The table lists defect formation energy, maximum shift of a host atom and outward shift of the neighbours for 16 germanium vacancies, calculated with PET-OMat-S in UPET.

| crystal | crystal structure | defect | defect formation energy (eV) | max. shift of a host atom (Å) | mean outward shift of neighbours (Å) |
|---|---|---|---|---|---|
| Si3Ge3N8 | Cc | Ge vacancy (site 1 of 3), cell of 27 atoms | 7.8 | 0.8 | 0.33 |
| ZrHfGe2O8 | I-4 | Ge vacancy (site 2 of 2), cell of 23 atoms | 10.5 | 0.2 | 0.17 |
| GeSnO4 | Pmn2_1 | Ge vacancy, cell of 23 atoms | 10.8 | 0.4 | 0.15 |
| Si3Ge | R-3m | Ge vacancy, cell of 31 atoms | 2.9 | 0.1 | 0.10 |
| Ge2SiN4 | Pm | Ge vacancy (site 4 of 4), cell of 27 atoms | 8.7 | 0.2 | 0.01 |
| WMoSi3Ge | P4mm | Ge vacancy, cell of 23 atoms | 1.7 | 0.1 | -0.03 |
| GeSb2Se4 | R-3m | Ge vacancy, cell of 27 atoms | 0.5 | 0.9 | -0.05 |
| Fe6Ge2B | P-62m | Ge vacancy, cell of 26 atoms | 1.7 | 0.1 | -0.07 |
| SiGe3 | P-6m2 | Ge vacancy (site 2 of 3), cell of 31 atoms | 2.3 | 0.4 | -0.18 |
| SiGe | P3m1 | Ge vacancy (next to 4 Ge), cell of 23 atoms | 2.4 | 0.3 | -0.18 |
| Si2Ge3 | R-3m | Ge vacancy (next to 4 Si), cell of 29 atoms | 3.4 | 0.6 | -0.31 |
| SiGe15 | P3m1 | Ge vacancy (site 10 of 15), cell of 47 atoms | 2.4 | 0.4 | -0.33 |
| Si3Ge3SnC | Pmm2 | Ge vacancy (next to 2 Si and 2 Sn), cell of 31 atoms | 0.2 | 1.5 | -0.40 |
| Si3Ge4Sn | R3m | Ge vacancy (site 4 of 4), cell of 31 atoms | 0.9 | 0.5 | -0.44 |
| Ge3Sn | P3m1 | Ge vacancy (next to 4 Ge), cell of 35 atoms | 1.4 | 2.2 | -0.61 |
| Ge11Pb | P3m1 | Ge vacancy (site 3 of 11), cell of 47 atoms | 0.1 | 2.4 | -0.62 |

The defect formation energy ranges from 0.1 eV for the Ge vacancy in Ge11Pb to 10.8 eV for the Ge vacancy in GeSnO4. As a rule, the entries with larger outward shifts of the neighbours also show higher defect formation energies.

The trend breaks for the Ge vacancy in WMoSi3Ge and the Ge vacancy in Si2Ge3. Although the outward shift of the neighbours of the Ge vacancy in WMoSi3Ge is larger, at -0.03 Å against -0.31 Å, its defect formation energy of 1.7 eV is lower than the 3.4 eV of the Ge vacancy in Si2Ge3. The same holds for the Ge vacancy in GeSb2Se4 and the Ge vacancy in SiGe15. With -0.05 Å, the Ge vacancy in GeSb2Se4 has a larger outward shift of the neighbours than the Ge vacancy in SiGe15 at -0.33 Å, but its defect formation energy of 0.5 eV is lower than the value of 2.4 eV found for the Ge vacancy in SiGe15. All defects are taken as neutral, and the energies refer to atoms exchanged with the pure elements.